### Data on lattice parameter a and formation energy for crystals of space group Pm-3

Calculations with PET-MAD-S 1.6 in UPET 0.3.1 give the lattice parameter a and formation energy of 13 crystals of space group Pm-3, collected in the table.

| crystal | a (Å) | formation energy (eV/atom) |
|---|---|---|
| Ti6AuIr | 5.0551 | −0.52 |
| AlMo6Si | 4.9229 | −0.29 |
| Lu6InAu | 5.8285 | −0.27 |
| Ti7Ir | 5.0841 | −0.25 |
| Lu6AuHg | 5.8086 | −0.24 |
| Nb6AlSn | 5.2599 | −0.22 |
| Nb6BiSb | 5.3242 | −0.20 |
| Lu6CdAu | 5.8254 | −0.19 |
| Nb6AlAu | 5.2096 | −0.19 |
| Nb6SnPb | 5.3356 | −0.10 |
| IrMo7 | 4.9914 | 0.00 |
| MgNb6In | 5.3140 | 0.10 |
| W7Mo | 5.0549 | 0.13 |

At the extremes of formation energy lie W7Mo, with 0.13 eV/atom, and Ti6AuIr, with −0.52 eV/atom. The data give no clear link between the lattice parameter a and the formation energy.